# Volume per atom, maximum zone-centre phonon frequency without LO shift and minimum optical phonon frequency for crystals of space group I-42m

Calculated values of volume per atom, maximum zone-centre phonon frequency without LO shift and minimum optical phonon frequency for 10 crystals of space group I-42m follow. Method: r2SCAN. Program: unnamed code.

| crystal | volume per atom (Å³) | max. phonon at Γ, no LO shift (cm⁻¹) | min. optical phonon at Γ (cm⁻¹) |
|---|---|---|---|
| Ga4SbAsP2 | 22.827 | 337.8 | 85.5 |
| BeAl2SiAs4 | 20.935 | 501.9 | 116.0 |
| BaNa2SiS4 | 24.620 | 503.7 | 84.4 |
| Cs3NbO8 | 19.086 | 908.2 | 41.1 |
| K3NbO8 | 15.003 | 911.6 | 43.9 |
| Mg2GaAgSe4 | 25.586 | 281.9 | 47.0 |
| CdAu2GeSe4 | 26.105 | 247.8 | −32.2 |
| SrTiAl2O6 | 9.887 | 807.7 | −319.6 |
| MgCu2SiS4 | 18.581 | 503.1 | 86.7 |
| BeAl2SiP4 | 18.643 | 544.0 | 173.0 |

Where the maximum zone-centre phonon frequency without LO shift is higher, the volume per atom is usually smaller. BaNa2SiS4 runs against this: its maximum zone-centre phonon frequency without LO shift is higher than that of BeAl2SiAs4 (503.7 cm⁻¹ against 501.9 cm⁻¹), yet its volume per atom is larger (24.620 Å³ against 20.935 Å³). Cs3NbO8 compared with MgCu2SiS4 is an exception too. Although the maximum zone-centre phonon frequency without LO shift of Cs3NbO8 is higher (908.2 cm⁻¹ against 503.1 cm⁻¹), its volume per atom is larger: 19.086 Å³ against 18.581 Å³. Of the listed crystals, 3 contain oxygen. Their mean maximum zone-centre phonon frequency without LO shift is 875.8 cm⁻¹, against 417.2 cm⁻¹ for the remainder. Phonon frequencies in the table that are negative are imaginary frequencies. Where one appears, the structure is unstable as given. Calculations of this kind say nothing about synthesis. Some of the crystals listed exist only on paper.